**Crystals of space group Cmcm: band gaps**

For 12 crystals of space group Cmcm, the table reports the band gaps, computed at the r2SCAN level in Quantum ESPRESSO. The geometries used here were obtained from an earlier relaxation with PBE. Mean atomic masses are derived from the formulas and do not depend on the calculations.

<table>
<tr><th>crystal</th><th>mean atomic mass (u)</th><th>band gap (eV)</th></tr>
<tr><td>LiNbO3</td><td>29.6</td><td>3.8</td></tr>
<tr><td>NaHO</td><td>13.3</td><td>3.4</td></tr>
<tr><td>MgTi2O5</td><td>25.0</td><td>3.3</td></tr>
<tr><td>CsAgCl2</td><td>77.9</td><td>2.8</td></tr>
<tr><td>CsCuCl2</td><td>66.8</td><td>2.4</td></tr>
<tr><td>K2AuP</td><td>76.5</td><td>1.1</td></tr>
<tr><td>Si</td><td>28.1</td><td>0.7</td></tr>
<tr><td>Na2AuP</td><td>68.5</td><td>0.5</td></tr>
<tr><td>Ca3Mn2O7</td><td>28.5</td><td>0.4</td></tr>
<tr><td>CaSi</td><td>34.1</td><td>0.0</td></tr>
<tr><td>FeB</td><td>33.3</td><td>0.0</td></tr>
<tr><td>Li2AuP</td><td>60.5</td><td>0.0</td></tr>
</table>

For Li2AuP 0.0 eV, Na2AuP 0.5 eV, K2AuP 1.1 eV, where one element descends its group, every step brings an increase in the band gap. These data do not suggest a clear dependence of the band gap on the mean atomic mass. For the 4 crystals that contain oxygen, the band gap averages 2.7 eV. The other crystals average 0.9 eV. Although their mean atomic mass is almost equal, 77.9 u for CsAgCl2 and 76.5 u for K2AuP, the band gap differs markedly: 2.8 eV against 1.1 eV.